Crystals that contain magnesium: computed effective electron mass, effective hole mass, band gap and formation energy

Here are 9 crystals that contain magnesium. For each one we give the effective electron mass, effective hole mass, band gap and formation energy, calculated with PBEsol in ABINIT.

```
crystal     structure  electron mass (mₑ)  hole mass (mₑ)  band gap (eV)  formation energy (eV/atom)
MgZnSe2         Fd-3m                 0.2             0.5            0.3                      -0.809
Mg3P2           P-3m1                 0.3             0.3            1.1                      -0.651
MgGeP2          I-42d                 0.4             0.3            1.3                      -0.295
MgZnGaCuS4        I-4                 0.2             0.5            1.5                      -0.856
Mg4TeS3         Pm-3m                 0.3             0.4            1.7                      -1.208
MgZn2Se2S       I-4m2                 0.1             0.3            1.8                      -0.875
MgZrAl2O6      P4/mmm                 0.7             0.9            2.0                      -2.767
MgBeSe2          P3m1                 0.2             0.5            2.6                      -0.908
MgTiO3            R3c                 1.8             1.8            3.5                      -3.028
```

The highest formation energy belongs to MgGeP2 (-0.295 eV/atom). The lowest formation energy belongs to MgTiO3 (-3.028 eV/atom). The formation energy and the band gap mostly move in opposite directions here. Where the formation energy is higher, the band gap is usually smaller. Compare MgGeP2 with MgZnSe2. The formation energy is -0.295 eV/atom for MgGeP2 and -0.809 eV/atom for MgZnSe2. By the tendency, you would expect the opposite of what we find: the band gap of MgGeP2 is larger, 1.3 eV against 0.3 eV.